Results for crystals of three elements: effective hole mass, effective electron mass and minimum direct gap

Calculations with r2SCAN, run in GPAW 26.7.0, provide the effective hole mass, effective electron mass and minimum direct gap of the 8 crystals of three elements below. Before these calculations, a relaxation with PBEsol fixed the crystal structures.

```
crystal,hole mass (mₑ),electron mass (mₑ),minimum direct gap (eV)
HfTiO4 (I-4m2),2.5,0.84,3.0
Cs2TeCl6 (Fm-3m),2.1,0.63,3.0
CsInO2 (P6_3/mmc),1.0,0.32,2.8
ZnSiN2 (R-3m),0.7,0.42,3.4
SnTeO4 (Cmmm),0.6,0.43,2.1
YPS4 (I-4),0.6,1.36,2.5
Mg3Te2Se (P-6m2),0.4,0.39,1.9
Zn2TeS (P3m1),0.3,0.18,0.8
```

A larger effective hole mass generally goes along with a larger minimum direct gap in this table, although the trend is not strict. One exception involves HfTiO4 and ZnSiN2. The effective hole mass of HfTiO4 (2.5 mₑ) exceeds that of ZnSiN2 (0.7 mₑ), while its minimum direct gap (3.0 eV) is smaller than that of ZnSiN2 (3.4 eV).